**Crystals that contain oxygen: transverse speed of sound, minimum optical phonon frequency and maximum zone-centre phonon frequency without LO shift**

The transverse speed of sound, minimum optical phonon frequency and maximum zone-centre phonon frequency without LO shift of 7 crystals that contain oxygen were calculated with rigid-ion Morse in LAMMPS and are listed below.

```
crystal,transverse speed of sound (km/s),min. optical phonon at Γ (cm⁻¹),"max. phonon at Γ, no LO shift (cm⁻¹)"
SiSn3O8 (C2),3.288,72.93,843.81
Ca4ZnO5 (R-3m),3.687,44.96,634.27
Ba2CaSn3O9 (Cmmm),3.690,-45.61,786.21
Zr6SiGeO16 (C2),4.558,93.55,932.33
TiSnO4 (Cmmm),4.673,196.26,871.04
ZrGe2O6 (P-31m),5.062,192.36,912.71
TiO2 (Pbcn),5.130,222.10,853.37
```

The transverse speed of sound is highest for TiO2 (5.130 km/s) and lowest for SiSn3O8 (3.288 km/s). Minimum optical phonon frequency and transverse speed of sound mostly rise together: a higher minimum optical phonon frequency usually means a higher transverse speed of sound. This does not hold for SiSn3O8 and Ba2CaSn3O9. The minimum optical phonon frequency of SiSn3O8, 72.93 cm⁻¹, exceeds the -45.61 cm⁻¹ of Ba2CaSn3O9, but the transverse speed of sound of SiSn3O8 is lower: 3.288 km/s against 3.690 km/s. Of the crystals, 3 contain tin. Their mean transverse speed of sound is 3.884 km/s, against 4.609 km/s for the others.

In the table of phonon frequencies, a negative value stands for an imaginary frequency. Such a mode indicates that the structure, as given, is not stable.